Calculated mean nearest-neighbour distances for crystals of space group C2/m

Calculations with r2SCAN in VASP provide the mean nearest-neighbour distances of the 11 crystals of space group C2/m compiled below. The mean atomic mass requires no calculation, since it is fixed by the chemical formula.

```
crystal	mean nearest-neighbour distance (Å)	mean atomic mass (u)
Au3BiTe4	2.805	164
Cd6Te3Se2S	2.791	104
SiGe	2.384	50
AlGaS3	2.293	39
Hf5S2N5	2.224	86
Hf3TiNb2N6	2.187	71
SiGe2Sn3N6	1.993	51
Cr2Al2C3	1.970	28
Si3C	1.958	24
NbO2	1.928	42
V2Mn2O7	1.795	29
```

Across the table, mean nearest-neighbour distance and mean atomic mass tend to increase together: crystals with a larger mean nearest-neighbour distance mostly have a higher mean atomic mass. Comparing AlGaS3 with SiGe2Sn3N6 gives a counterexample. The mean nearest-neighbour distance of AlGaS3 (2.293 Å) exceeds that of SiGe2Sn3N6 (1.993 Å), while the mean atomic mass of AlGaS3 (39 u) is lower than that of SiGe2Sn3N6 (51 u). The mean nearest-neighbour distance of Au3BiTe4, 2.805 Å, is the largest mean nearest-neighbour distance in the set. At the other end lies V2Mn2O7, with 1.795 Å. Although the mean nearest-neighbour distance of Au3BiTe4 (2.805 Å) is close to that of Cd6Te3Se2S (2.791 Å), the mean atomic mass is 164 u for Au3BiTe4 and 104 u for Cd6Te3Se2S.